## Density and mean nearest-neighbour distance of crystals that contain calcium

The table lists the density and mean nearest-neighbour distance of 12 crystals that contain calcium, calculated with PET-OMat-S in UPET 0.3.1.

```
crystal       structure  density (g/cm³)  mean nearest-neighbour distance (Å)
CaCo2SnO6           R32             6.00                               1.9690
CaZnFe4O8           R3m             4.61                               2.0075
BaCa2As2          P-3m1             3.64                               3.0670
CaHF       half-Heusler             2.42                               2.3751
Ca3NbVO8             Cm             3.43                               1.9169
CaRh2P2          I4/mmm             6.45                               2.4796
CaSiP2            I-42d             2.47                               2.4098
CaBe2As2          P-3m1             3.86                               2.4602
CaZrPd4P4          C2/m             6.96                               2.4470
CaBiCN              R3m             4.73                               1.7798
CaMn2Pb2         I4/mmm             7.41                               2.9082
Ca3BiP            P-6m2             3.25                               2.9024
```

In this table, density and mean nearest-neighbour distance show no clear relation. In this set, the density is highest for CaMn2Pb2 (7.41 g/cm³) and lowest for CaHF (2.42 g/cm³).